Listed below are 13 films with (001) faces with their density of states near the Fermi level and work function. These are calculated values, obtained with LDA in CP2K. All structures had first been relaxed with r2SCAN, and the calculations were made on those.

| crystal | crystal structure | film | DOS within 0.2 eV of the Fermi level (states/eV per atom) | work function (eV) |
|---|---|---|---|---|
| Y(001) | fcc | 10.0 Å | 2.2 | 2.909 |
| YSe(001) | rock salt | 5.7 Å | 0.4 | 3.334 |
| CaAg(001) | Cmcm | 4.6 Å | 0.4 | 3.355 |
| CrAl(001) | P4/nmm | 11.6 Å | 0.5 | 3.470 |
| ZrTi2N3(001) | Immm | 4.6 Å | 0.6 | 3.898 |
| LaNiSi2(001) | Cmcm | 8.2 Å | 0.6 | 3.989 |
| CaBi2(001) | Cmcm | 11.3 Å | 0.6 | 4.129 |
| Zr2Cu(001) | I4/mmm | 22.1 Å | 1.1 | 4.256 |
| Ni2SiGe(001) | P2_1/m | 5.7 Å | 0.5 | 4.307 |
| LaC2(001) | I4/mmm | 9.8 Å | 0.4 | 4.342 |
| CrMoSi2(001) | P2_1 | 9.4 Å | 0.7 | 4.396 |
| NiGe(001) | Pnma | 8.6 Å | 0.5 | 4.473 |
| NiSi(001) | Pnma | 8.3 Å | 0.5 | 4.507 |

At 4.507 eV, the work function of NiSi(001) is the largest in the table. That of Y(001), at 2.909 eV, is the smallest. The density of states near the Fermi level does not follow the work function in any clear way here.